# Mean nearest-neighbour distance and surface energy of films with (100) faces

For 8 films with (100) faces, we collect here the mean nearest-neighbour distance and surface energy as obtained from PBEsol calculations carried out in the unnamed code.

```
crystal        crystal structure   film  mean nearest-neighbour distance (Å)  surface energy (J/m²)
Ti2N(100)               I4_1/amd  8.2 Å                                 2.02                   2.09
ZrAl3(100)                I4/mmm  4.0 Å                                 2.72                   1.87
BaY2NiO5(100)               Immm  5.6 Å                                 2.15                   1.42
LiSc(100)                 P4/nmm  6.4 Å                                 3.00                   0.87
Ba2ZrO4(100)              I4/mmm  4.2 Å                                 2.18                   0.72
GaInSb2(100)              Pmn2_1  6.7 Å                                 2.69                   0.50
SiO2(100)               P4_12_12  7.5 Å                                 1.62                   0.48
Ag2S3(100)                  Fdd2  9.0 Å                                 2.23                   0.38
```

The highest surface energy in the table belongs to Ti2N(100) (2.09 J/m²), and the lowest to Ag2S3(100) (0.38 J/m²). There is no evident connection here between the surface energy and the mean nearest-neighbour distance.